# Calculated band gap and Poisson's ratio of crystals that contain phosphorus

Calculated values (r2SCAN, the unnamed code) of the band gap and Poisson's ratio are tabulated for 7 crystals that contain phosphorus.

<table>
<tr><th>crystal</th><th>structure</th><th>band gap (eV)</th><th>Poisson's ratio</th></tr>
<tr><td>Zn3Si2GeP6</td><td>C2</td><td>0.89</td><td>0.2393</td></tr>
<tr><td>Al4As3P</td><td>Amm2</td><td>1.66</td><td>0.2544</td></tr>
<tr><td>GaInAsP</td><td>P-4m2</td><td>0.86</td><td>0.2627</td></tr>
<tr><td>ZnSnP2</td><td>I-42d</td><td>1.25</td><td>0.2523</td></tr>
<tr><td>TiTaMoP3</td><td>P3m1</td><td>0.00</td><td>0.2508</td></tr>
<tr><td>Al2Ga2SbAs2P</td><td>P2</td><td>0.83</td><td>0.2445</td></tr>
<tr><td>GaIn3As2P2</td><td>Pm</td><td>0.45</td><td>0.2763</td></tr>
</table>

The Poisson's ratio is of no clear help in judging the band gap for these crystals. The Poisson's ratio ranges from 0.2393 for Zn3Si2GeP6 to 0.2763 for GaIn3As2P2. The 4 crystals that contain arsenic have a mean Poisson's ratio of 0.2595, the others one of 0.2475.